The table lists bulk modulus, estimated Vickers hardness, density and longitudinal speed of sound for 14 crystals that contain arsenic, all calculated with PET-MAD-S 1.6 in UPET. Not all of these crystals are known to exist outside calculations. Results of this kind do not show which ones can be made.

```
crystal,structure,bulk modulus (GPa),estimated Vickers hardness (GPa),density (g/cm³),longitudinal speed of sound (km/s)
Al4AsP3,P-4m2,76.19,7,2.71,7.11
GaAs,zinc blende,62.75,6,5.26,4.72
Al3GaSbAs3,Pm,62.49,6,4.23,5.13
Ga2InAsP2,I-4m2,67.26,6,4.73,5.02
Al3GaInAs5,R3m,64.34,5,4.44,5.04
Al5In2AsP6,Cm,72.60,6,3.34,6.16
Al2GaSbAs2,P3m1,59.78,5,4.38,4.93
In3As2P,Imm2,58.56,4,5.29,4.19
In3AsPN,P3m1,74.82,5,5.61,4.54
Ga2In3As5,Imm2,57.42,5,5.46,4.25
Ga2InB3As2P4,P1,95.60,10,4.50,6.34
Al2In8SbAs3P6,Pm,61.66,4,4.76,4.59
GaIn2As2P,P3m1,60.53,5,5.18,4.42
Ga7Sb5As2,R3m,53.03,5,5.45,4.21
```

Of the crystals in the table, In3AsPN has the highest density, 5.61 g/cm³, and Al4AsP3 the lowest density, 2.71 g/cm³. The longitudinal speed of sound and the density tend to move in opposite directions: a crystal whose longitudinal speed of sound is higher usually has a lower density. In3AsPN runs against this: its longitudinal speed of sound is higher than that of In3As2P (4.54 km/s against 4.19 km/s), yet its density, 5.61 g/cm³, is higher than the 5.29 g/cm³ of In3As2P. Likewise, Ga2InB3As2P4 has a higher longitudinal speed of sound than Al3GaSbAs3 (6.34 km/s vs. 5.13 km/s), and still the density of Ga2InB3As2P4, 4.50 g/cm³, is higher than that of Al3GaSbAs3, 4.23 g/cm³. The 6 crystals that contain aluminium have a mean density of 3.98 g/cm³, the others one of 5.19 g/cm³.